Films that contain oxygen: ionisation energy and band gap

This table lists the ionisation energy and band gap of 8 films that contain oxygen. We calculate all values with rev-vdW-DF2 in CP2K 2026.2. Before these calculations, we relax all crystal structures with PBE.

```
crystal         crystal structure                     film  ionisation energy (eV)  band gap (eV)
LiNbO3(10-11)                 R-3                    4.3 Å                     7.4            3.1
ZrHfO4(010)                     –   10 Å, O at the surface                     7.3            3.3
LaNbO4(001)                I4_1/a                   11.7 Å                     7.1            3.9
Al2O3(100)                   C2/m                   17.4 Å                     7.0            4.3
ZrHfSeO3(010)                   –  10 Å, Se at the surface                     6.7            1.9
MgTi2O5(001)                 Cmcm                    5.1 Å                     6.3            2.7
Sr2ZrSnO6(100)             P4/mbm                    8.7 Å                     6.2            2.0
BaAgO2(001)                  Cmcm                    4.4 Å                     4.5            0.2
```

The data show a tendency for the ionisation energy to follow the band gap, so crystals with a larger band gap mostly show a higher ionisation energy. The tendency does not hold for Al2O3(100) and LiNbO3(10-11). Although Al2O3(100) has a larger band gap (4.3 eV, against 3.1 eV for LiNbO3(10-11)), its ionisation energy of 7.0 eV is lower than the 7.4 eV of LiNbO3(10-11). The ionisation energy ranges from 4.5 eV for BaAgO2(001) to 7.4 eV for LiNbO3(10-11).